This table gives calculated lattice parameter c, Drude plasma energy, minimum optical phonon frequency and maximum zone-centre phonon frequency without LO shift for 7 crystals of the CdI2 type. The method is PBEsol, and the calculations were done in Quantum ESPRESSO 7.5.

```
crystal,c (Å),Drude plasma energy (eV),min. optical phonon at Γ (cm⁻¹),"max. phonon at Γ, no LO shift (cm⁻¹)"
Nb2C,4.95,3.20,155,633.23
Ti2N,4.75,3.95,197,593.60
Nb2Ge,5.56,5.41,152,280.06
TiMo2,2.76,6.16,195,256.05
TaMo2,2.78,7.66,166,232.11
W2Mo,2.72,7.93,160,232.08
TaRe2,2.75,8.17,128,196.11
```

The Drude plasma energy ranges from 3.20 eV for Nb2C to 8.17 eV for TaRe2. Sorted by Drude plasma energy, the crystals come out in exactly the reverse of their order by maximum zone-centre phonon frequency without LO shift.